Calculations with r2SCAN, run in the unnamed code, supply the maximum atomic spin moment and work function of the 8 films with (110) faces that contain nickel in the table. Before these calculations, the crystal structures had been relaxed with PBEsol.

| crystal | crystal structure | film | max. spin moment of an atom (μB) | work function (eV) |
|---|---|---|---|---|
| Ni(110) | fcc | 18.4 Å | 0.9 | 4.3 |
| Fe2CoNi2(110) | I4/mmm | 7.0 Å | 3.1 | 4.6 |
| FeNi(110) | P4/mmm | 5.2 Å | 3.2 | 4.7 |
| CoNiPd2(110) | – | 8 Å, Co at the surface | 2.3 | 4.8 |
| MnCo2Ni2CuPt2(110) | – | 8 Å, Cu at the surface | 3.6 | 4.9 |
| Fe5Co4Ni(110) | P4/mmm | 5.9 Å | 3.2 | 5.0 |
| MnFeCo2Ni2Pt2(110) | – | 8 Å, Fe at the surface | 3.6 | 5.0 |
| NiCuO4(110) | Imma | 6.0 Å | 0.4 | 6.7 |

Of the crystals in the table, 5 contain cobalt. Their mean maximum atomic spin moment is 3.2 μB, against 1.5 μB for the remainder. The maximum atomic spin moment varies from crystal to crystal without any evident link to the work function.